### Calculated minimum direct gaps of crystals that contain silicon

Below are minimum direct gaps of 10 crystals that contain silicon, calculated with vdW-DF using SIESTA 5.4.2. Geometries come from a prior relaxation with PBEsol. Mean atomic masses come straight from the formulas, not from the calculations.

| crystal | structure | minimum direct gap (eV) | mean atomic mass (u) |
|---|---|---|---|
| Si3GeSn2 | I-4m2 | 0.416 | 65.72 |
| HfSiC2 | R3m | 1.325 | 57.65 |
| Si3Ge3SnC | Cm | 0.401 | 54.11 |
| BaAlSiH | P3m1 | 1.287 | 48.35 |
| ZrSiC2 | R3m | 1.059 | 35.83 |
| Si3SnO8 | P2/m | 3.015 | 27.58 |
| SiGeO4 | P2_1 | 4.334 | 27.45 |
| MgSiO3 | C2/m | 5.089 | 20.08 |
| SiC | R3m | 3.112 | 20.05 |
| Li2BeSiO4 | C222_1 | 6.074 | 14.37 |

Li2BeSiO4 and Si3Ge3SnC mark the two ends of the range in minimum direct gap, with 6.074 eV and 0.401 eV. Crystals with a higher mean atomic mass mostly have a smaller minimum direct gap. The trend does not hold for HfSiC2 and ZrSiC2. Although the mean atomic mass of HfSiC2 is higher (57.65 u versus 35.83 u), its minimum direct gap is larger (1.325 eV versus 1.059 eV). The 4 crystals that contain oxygen have a mean minimum direct gap of 4.628 eV, the others one of 1.267 eV.